The table lists mean nearest-neighbour distance and maximum atomic spin moment for 19 crystals that contain cobalt, calculated with PBE in VASP 6.6.1.

```
crystal,structure,mean nearest-neighbour distance (Å),max. spin moment of an atom (μB)
Al5Co2Ir3,C2/m,2.5244,0.223
LiCo6B4,P-6m2,2.0936,0.311
LaCoSO2,Pmm2,2.0931,0.368
Al2CoNi,Pm,2.4782,0.476
Co3Bi2Te2,C2/m,2.5177,0.608
ZnCo3N,Pm-3m,2.0267,0.987
TmCo2Si2,I4/mmm,2.4149,1.432
CoNiCu2,P4mm,2.4821,1.660
Co2AgRh,P3m1,2.5241,1.821
CoNiCuPd,Pmm2,2.5104,1.841
CoPd,Fd-3m,2.6633,1.904
Co2PdPt,Pmmm,2.6505,1.914
Mn3Co3N8,R-3m,1.8559,2.193
Fe2Co2N,P4/mmm,2.0215,2.370
Mg2Zn2CoO5,Imm2,2.1294,2.568
MgCd2Co3O6,P3m1,2.0033,2.575
FeCoPd2,Pmm2,2.6269,2.970
FeCoPd2,Cmmm,2.6755,3.030
MnCoPd3Pt3,Pmm2,2.7378,3.861
```

Maximum atomic spin moment is largest for MnCoPd3Pt3 (3.861 μB) and smallest for Al5Co2Ir3 (0.223 μB). No clear relation between maximum atomic spin moment and mean nearest-neighbour distance shows in this table. Maximum atomic spin moment averages 2.790 μB over the 3 crystals that contain iron and 1.546 μB over the remaining ones.